The table below lists the mean nearest-neighbour distance, minimum direct gap and formation energy of 10 crystals that contain oxygen. All values were calculated with PBE in VASP.

```
crystal              mean nearest-neighbour distance (Å)  minimum direct gap (eV)  formation energy (eV/atom)
CaCO3 (Pnma)                                        1.51                    4.715                       -2.29
TiSiO4 (Fmmm)                                       1.69                    3.409                       -2.90
ZrGe3O8 (Pm)                                        1.82                    3.231                       -1.98
Al2Ga2SiO8 (C2/m)                                   1.83                    3.204                       -2.47
Si3SnO8 (R3m)                                       1.64                    3.062                       -2.34
HfTiPb2O6 (I4mm)                                    2.07                    2.773                       -2.44
Ga2InBiO6 (R3)                                      2.05                    2.488                       -1.53
SnSiO4 (I4_1/amd)                                   1.72                    1.936                       -2.06
ZrSO (half-Heusler)                                 2.50                    1.567                       -1.84
Na2NiO2 (Immm)                                      2.08                    1.025                       -1.20
```

- Crystals with a larger minimum direct gap mostly have a smaller mean nearest-neighbour distance.
- ZrGe3O8 and Si3SnO8 go against this. With 3.231 eV, ZrGe3O8 has the larger minimum direct gap (for Si3SnO8 it is 3.062 eV), but the mean nearest-neighbour distance of ZrGe3O8, 1.82 Å, is larger than that of Si3SnO8, 1.64 Å.
- Of all the crystals in the table, ZrSO has the largest mean nearest-neighbour distance, 2.50 Å, and CaCO3 has the smallest, 1.51 Å.